Worked example on point defects in crystals that contain selenium: maximum shift of a host atom and outward shift of the neighbours

The table below listed the maximum shift of a host atom and outward shift of the neighbours of 6 point defects in crystals that contain selenium, all calculated with Stillinger-Weber in LAMMPS.

```
crystal	crystal structure	defect	max. shift of a host atom (Å)	mean outward shift of neighbours (Å)
Zn2Cd2SeS3	Pmm2	S vacancy (next to 2 Cd and 2 Zn), cell of 31 atoms	0.073	0.015
Zn5SeS4	R3m	S vacancy (site 4 of 4), cell of 29 atoms	0.054	-0.029
Zn3SeS2	Cm	S-on-Se antisite, +1.2% biaxial strain in the (11-20) plane, cell of 24 atoms	0.082	-0.069
ZnCd3Se4	P-43m	Zn-on-Cd antisite, cell of 32 atoms	0.112	-0.112
ZnHgSeS	P3m1	Zn-on-Hg antisite (site 4 of 4), cell of 48 atoms	0.146	-0.133
Zn6Cd2SeS7	P3m1	Zn vacancy (site 3 of 6), cell of 47 atoms	0.355	-0.328
```

Of all entries, the S vacancy in Zn2Cd2SeS3 had the largest outward shift of the neighbours (0.015 Å) and the Zn vacancy in Zn6Cd2SeS7 the smallest outward shift of the neighbours (-0.328 Å). When the crystals were compared by maximum shift of a host atom and by outward shift of the neighbours, a larger maximum shift of a host atom was mostly matched by a smaller outward shift of the neighbours. This did not hold for the S vacancy in Zn2Cd2SeS3 and the S vacancy in Zn5SeS4. Although the maximum shift of a host atom was larger for the S vacancy in Zn2Cd2SeS3 (0.073 Å) than for the S vacancy in Zn5SeS4 (0.054 Å), the outward shift of the neighbours of the S vacancy in Zn2Cd2SeS3 (0.015 Å) was larger than that of the S vacancy in Zn5SeS4 (-0.029 Å).